# The net spin moment per atom and degree of spin polarisation near the Fermi level of crystals that contain oxygen

For 11 crystals that contain oxygen, the table shows the net spin moment per atom and degree of spin polarisation near the Fermi level. These were obtained from PBE calculations in VASP 6.6.1. The geometry of each crystal was relaxed beforehand, using PBEsol.

```
crystal               net moment per atom (μB)  degree of spin polarisation (%)
Ba2Fe2S2OF2 (I4/mmm)                     0.842                               32
KCrBiO3 (Imm2)                           0.479                               41
LaVO3 (Imma)                             0.400                               99
SrFeCO2 (P4/mmm)                         0.336                                2
Sr2TiFeO6 (P4/mmm)                       0.332                               55
La2CoO4 (I4/mmm)                         0.315                               75
Sr2VFeO6 (P4/mmm)                        0.290                               33
Ca2TaFeO6 (P4/mmm)                       0.262                               54
VCdSeO2 (P4/mmm)                         0.155                               68
Sr2TiCoO6 (P4/mmm)                       0.135                               87
BaSrRuO4 (I4mm)                          0.091                               13
```

The net spin moment per atom is largest for Ba2Fe2S2OF2, with 0.842 μB. It is smallest for BaSrRuO4, with 0.091 μB. Knowing the degree of spin polarisation near the Fermi level of a crystal here says little about its net spin moment per atom.